For 6 crystals of space group Pnma that contain hydrogen, the lattice parameter b, density and lattice parameter a listed here were calculated with PET-OMat-S, using UPET. Mean atomic masses are taken from the formula rather than from the calculations.

| crystal | b (Å) | density (g/cm³) | mean atomic mass (u) | a (Å) |
|---|---|---|---|---|
| BaH2 | 4.17 | 4.109 | 46 | 6.858 |
| MgH2 | 3.19 | 1.756 | 9 | 5.244 |
| YbH2 | 3.35 | 9.413 | 58 | 5.764 |
| CaH2 | 3.58 | 1.962 | 14 | 5.890 |
| PbHBrO | 4.15 | 6.299 | 76 | 7.501 |
| SrH2 | 3.86 | 3.319 | 30 | 6.370 |

Crystals with a larger lattice parameter b mostly have a larger lattice parameter a as well. One exception is BaH2: its lattice parameter b is larger than that of PbHBrO (4.17 Å against 4.15 Å), yet its lattice parameter a, 6.858 Å, is smaller than that of PbHBrO, 7.501 Å. With 7.501 Å, PbHBrO has the largest lattice parameter a in the table, and MgH2 has the smallest, at 5.244 Å.